This table holds calculated maximum zone-centre phonon frequency without LO shift, density, formation energy and minimum optical phonon frequency for 9 crystals of space group Pmma. The method is PBE, and the program is the unnamed code.

```json
[
  {"crystal": "ZnCdSnO4", "max. phonon at Γ, no LO shift (cm⁻¹)": 647.06, "density (g/cm³)": 6.409, "formation energy (eV/atom)": -1.390, "min. optical phonon at Γ (cm⁻¹)": 46.63},
  {"crystal": "Pt2SiGe", "max. phonon at Γ, no LO shift (cm⁻¹)": 322.81, "density (g/cm³)": 13.028, "formation energy (eV/atom)": -0.471, "min. optical phonon at Γ (cm⁻¹)": 52.15},
  {"crystal": "InCu3O2", "max. phonon at Γ, no LO shift (cm⁻¹)": 582.12, "density (g/cm³)": 5.772, "formation energy (eV/atom)": -0.394, "min. optical phonon at Γ (cm⁻¹)": 20.84},
  {"crystal": "NbVO4", "max. phonon at Γ, no LO shift (cm⁻¹)": 756.47, "density (g/cm³)": 3.211, "formation energy (eV/atom)": -2.414, "min. optical phonon at Γ (cm⁻¹)": 21.31},
  {"crystal": "ZnCdSiO4", "max. phonon at Γ, no LO shift (cm⁻¹)": 874.96, "density (g/cm³)": 5.626, "formation energy (eV/atom)": -1.664, "min. optical phonon at Γ (cm⁻¹)": -32.38},
  {"crystal": "ZnCdPbO4", "max. phonon at Γ, no LO shift (cm⁻¹)": 556.65, "density (g/cm³)": 7.540, "formation energy (eV/atom)": -1.070, "min. optical phonon at Γ (cm⁻¹)": 47.90},
  {"crystal": "InAg3O2", "max. phonon at Γ, no LO shift (cm⁻¹)": 506.89, "density (g/cm³)": 6.511, "formation energy (eV/atom)": -0.179, "min. optical phonon at Γ (cm⁻¹)": -33.67},
  {"crystal": "ZnCdGeO4", "max. phonon at Γ, no LO shift (cm⁻¹)": 727.36, "density (g/cm³)": 6.130, "formation energy (eV/atom)": -1.337, "min. optical phonon at Γ (cm⁻¹)": 37.25},
  {"crystal": "InAu3O2", "max. phonon at Γ, no LO shift (cm⁻¹)": 519.70, "density (g/cm³)": 10.139, "formation energy (eV/atom)": -0.100, "min. optical phonon at Γ (cm⁻¹)": 14.80}
]
```

- By and large, the crystals with the higher density are those with the lower maximum zone-centre phonon frequency without LO shift.
- Against this tendency, the density of ZnCdSnO4 exceeds that of InCu3O2 (6.409 g/cm³ against 5.772 g/cm³), while its maximum zone-centre phonon frequency without LO shift is higher: 647.06 cm⁻¹ against 582.12 cm⁻¹.
- Replacing one element by its heavier group neighbours raises the density each time: ZnCdSiO4 5.626 g/cm³, ZnCdGeO4 6.130 g/cm³, ZnCdSnO4 6.409 g/cm³, ZnCdPbO4 7.540 g/cm³.

Calculated with PBE, volumes are usually a little larger than measured. Densities are correspondingly a little too low. Any negative value in the table is an imaginary frequency, which shows that the structure is not stable in this form.